Point defects in crystals that contain sulfur: change in volume per atom and substitution energy

Listed: 11 point defects in crystals that contain sulfur, with their change in volume per atom and substitution energy from PBE calculations in GPAW.

<table>
<tr><th>crystal</th><th>crystal structure</th><th>defect</th><th>change in volume (%)</th><th>substitution energy (eV)</th></tr>
<tr><td>ScVSi2S2</td><td>P4mm</td><td>Ti-doped, cell of 24 atoms</td><td>0.969</td><td>-1.43</td></tr>
<tr><td>Cd3Se2S</td><td>P-3m1</td><td>Al-doped, cell of 24 atoms</td><td>-1.278</td><td>-0.59</td></tr>
<tr><td>Cd3SeS2</td><td>P3m1</td><td>Ga-doped, cell of 36 atoms</td><td>-0.153</td><td>0.68</td></tr>
<tr><td>Hf2S</td><td>P6_3/mmc</td><td>Se-doped, cell of 24 atoms</td><td>0.980</td><td>0.79</td></tr>
<tr><td>ZrSeS</td><td>Imma</td><td>Te-doped, cell of 24 atoms</td><td>1.071</td><td>0.79</td></tr>
<tr><td>Cu2H2SO</td><td>Pm</td><td>As-doped, +0.8% biaxial strain in the (001) plane, cell of 24 atoms</td><td>1.252</td><td>0.80</td></tr>
<tr><td>AgGaS2</td><td>I-42d</td><td>Zn-doped, cell of 32 atoms</td><td>-0.360</td><td>0.83</td></tr>
<tr><td>Lu4P2S3</td><td>P-6m2</td><td>Si-doped, cell of 27 atoms</td><td>1.018</td><td>1.64</td></tr>
<tr><td>TaCu3S4</td><td>P-43m</td><td>Sb-doped, cell of 32 atoms</td><td>1.419</td><td>2.31</td></tr>
<tr><td>ZrSO</td><td>P4/nmm</td><td>As-doped, cell of 24 atoms</td><td>1.152</td><td>2.54</td></tr>
<tr><td>Mg2ZnCdS4</td><td>I-42m</td><td>Sb-doped, +1.2% biaxial strain in the (001) plane, cell of 32 atoms</td><td>3.054</td><td>3.41</td></tr>
</table>

Sb-doped Mg2ZnCdS4 has the largest change in volume per atom in the table, 3.054 %, and Al-doped Cd3Se2S the smallest, -1.278 %. Change in volume per atom and substitution energy mostly rise together: a larger change in volume per atom usually means a higher substitution energy. This does not hold for Se-doped Hf2S and Zn-doped AgGaS2. The change in volume per atom of Se-doped Hf2S, 0.980 %, exceeds the -0.360 % of Zn-doped AgGaS2, but the substitution energy of Se-doped Hf2S is lower: 0.79 eV against 0.83 eV. Another exception follows from the values. Change in volume per atom: As-doped Cu2H2SO 1.252 %, Si-doped Lu4P2S3 1.018 %. Substitution energy: As-doped Cu2H2SO 0.80 eV, Si-doped Lu4P2S3 1.64 eV. Thus As-doped Cu2H2SO has the larger change in volume per atom of the two, while its substitution energy is lower. Mean change in volume per atom: -0.120 % for the 3 crystals that contain selenium, 1.185 % for the rest.